**Crystals that contain sulfur: Poisson's ratio, volume per atom and maximum zone-centre phonon frequency without LO shift**

For 10 crystals that contain sulfur, Poisson's ratio, volume per atom and maximum zone-centre phonon frequency without LO shift were computed at the PET-OMat-S+D3(BJ) level with UPET 0.3.1, as listed below. The column of mean atomic mass was taken from the formulas, not computed.

| crystal | structure | Poisson's ratio | mean atomic mass (u) | volume per atom (Å³) | max. phonon at Γ, no LO shift (cm⁻¹) |
|---|---|---|---|---|---|
| GaIn5Se5S | Cm | 0.263 | 89 | 28.1 | 283.97 |
| WMo3S8 | Imm2 | 0.245 | 61 | 17.5 | 459.32 |
| Al4Se3S | Cm | 0.243 | 47 | 23.7 | 464.03 |
| Sn4Se3S5 | P3m1 | 0.257 | 73 | 23.8 | 337.13 |
| Cd5SnSeS5 | Cm | 0.364 | 77 | 25.9 | 303.68 |
| In4Te2SeS | P3m1 | 0.294 | 103 | 31.5 | 233.54 |
| Cd5TeSeS3 | Imm2 | 0.372 | 86 | 27.6 | 270.21 |
| LiAl5S8 | F-43m | 0.279 | 28 | 17.5 | 517.26 |
| MnS2 | P-1 | 0.231 | 40 | 15.6 | 478.34 |
| ZrSnS4 | P2/m | 0.260 | 56 | 22.3 | 332.15 |

The Poisson's ratio and the maximum zone-centre phonon frequency without LO shift tend to move in opposite directions across the table. Compare LiAl5S8 with WMo3S8: Poisson's ratio 0.279 and 0.245, maximum zone-centre phonon frequency without LO shift 517.26 cm⁻¹ and 459.32 cm⁻¹. Here the higher Poisson's ratio comes with the higher maximum zone-centre phonon frequency without LO shift.